The table lists the calculated longitudinal speed of sound and elastic constant C11 of 13 crystals of space group Pm-3m, obtained with PBEsol in the unnamed code.

\begin{tabular}{lrr}
\hline
crystal & longitudinal speed of sound (km/s) & C11 (GPa) \\
\hline
Ca3GeP & 5.278 & 91 \\
La3ScO & 4.140 & 101 \\
La3InO & 4.183 & 134 \\
Sn3PbS4 & 4.209 & 152 \\
Y3CdN & 5.346 & 176 \\
Ti3SnC & 5.967 & 218 \\
Ti3CdN & 6.745 & 299 \\
HfIn3N4 & 5.357 & 299 \\
Ca3TaO4 & 6.653 & 320 \\
BaB6 & 8.658 & 398 \\
Zr4C3N & 8.438 & 525 \\
Zr3HfCN3 & 7.500 & 581 \\
TaO & 6.282 & 622 \\
\hline
\end{tabular}

Of all entries, TaO has the highest elastic constant C11 and Ca3GeP the lowest elastic constant C11, with 622 GPa and 91 GPa. Where the elastic constant C11 is higher, the longitudinal speed of sound is mostly higher as well. TaO runs against this tendency: its elastic constant C11 is higher than that of BaB6 (622 GPa vs. 398 GPa), but its longitudinal speed of sound is lower (6.282 km/s vs. 8.658 km/s). The 3 crystals that contain carbon have a mean elastic constant C11 of 441 GPa, the others one of 259 GPa.